# Calculated band gap, bulk modulus, Young's modulus and Poisson's ratio for crystals of space group Fm-3m that contain lithium

Calculated with PBEsol in Quantum ESPRESSO, the band gap, bulk modulus, Young's modulus and Poisson's ratio of 10 crystals of space group Fm-3m that contain lithium are collected in the table below.

| crystal | band gap (eV) | bulk modulus (GPa) | Young's modulus (GPa) | Poisson's ratio |
|---|---|---|---|---|
| Li3P | 1.482 | 45.80 | 93 | 0.162 |
| LiRePb2O6 | 1.249 | 108.18 | 112 | 0.327 |
| Li3As | 1.173 | 40.49 | 81 | 0.168 |
| Li3Sb | 0.722 | 33.98 | 66 | 0.178 |
| Li3Bi | 0.389 | 29.79 | 55 | 0.191 |
| K3Li | 0.000 | 4.99 | 5 | 0.346 |
| Na3Li | 0.000 | 8.89 | 8 | 0.343 |
| NaLi3 | 0.000 | 11.63 | 10 | 0.354 |
| Li3Pb | 0.000 | 27.36 | 45 | 0.228 |
| Li3Ge | 0.000 | 34.69 | 61 | 0.205 |

Crystals with a higher Young's modulus mostly have a larger band gap as well. One exception is LiRePb2O6: its Young's modulus is higher than that of Li3P (112 GPa against 93 GPa), yet its band gap is smaller (1.249 eV against 1.482 eV). Down the group, with all else equal, the band gap falls step by step: Li3P 1.482 eV, Li3As 1.173 eV, Li3Sb 0.722 eV, Li3Bi 0.389 eV.